Calculated maximum atomic spin moment, distance to the site's neighbours and gap between filled and empty levels of point defects in crystals that contain silicon

Calculations with HSE06 in the unnamed plane-wave code have given us the maximum atomic spin moment, distance to the site's neighbours and gap between filled and empty levels of 7 point defects in crystals that contain silicon, which are set out in the table below.

| crystal | crystal structure | defect | max. spin moment of an atom (μB) | mean distance to neighbours (Å) | gap between filled and empty levels (eV) |
|---|---|---|---|---|---|
| SiSn6O8 | F-43m | Ga-doped, cell of 30 atoms | 0.15 | 1.87 | 1.1 |
| ZrSiO4 | I4_1/amd | Bi-doped, cell of 48 atoms | 0.18 | 2.02 | 1.6 |
| HfSiO4 | I4_1/amd | 25% V | 0.98 | 2.11 | 3.2 |
| In2Si2O7 | C2/m | Zn-doped, cell of 33 atoms | 0.30 | 2.15 | 1.2 |
| MgSiN2 | Pna2_1 | Ge-doped, cell of 32 atoms | 0.23 | 2.22 | 1.3 |
| SiO2 | C2/c | 4.17% Br | 0.13 | 2.50 | 2.6 |
| BaSi2 | Pnma | F-doped, cell of 24 atoms | 0.18 | 2.57 | 0.6 |

No consistent trend links the gap between filled and empty levels to the distance to the site's neighbours across these crystals. Of all the entries, F-doped BaSi2 shows the largest distance to the site's neighbours, namely 2.57 Å, and Ga-doped SiSn6O8 the smallest, namely 1.87 Å.